# Net spin moments per atom of crystals that contain copper

Calculated net spin moments per atom for 7 crystals that contain copper. Method: LDA. Code: VASP 6.6.1. Relaxation was done separately, with PBE. Not computed: mean atomic mass. It is fixed by the formula.

```
crystal	mean atomic mass (u)	net moment per atom (μB)
Ti3Al2Cu (P2/m)	43.52	0.00
Co4NiCu3 (P2)	60.63	0.85
MnCoCuPd (Pmm2)	70.96	1.37
FeCuIr4Se8 (F-43m)	108.57	0.28
Cr2CuS4 (spinel)	42.25	0.72
YFeCu (Imma)	69.43	0.38
Co2Cu4PdPt (P4mm)	84.19	0.47
```

MnCoCuPd has the largest net spin moment per atom in the table, 1.37 μB. Ti3Al2Cu has the smallest, 0.00 μB. Sorting by net spin moment per atom says little about mean atomic mass here. Mean net spin moment per atom for the 3 crystals that contain cobalt: 0.90 μB. For the rest: 0.34 μB.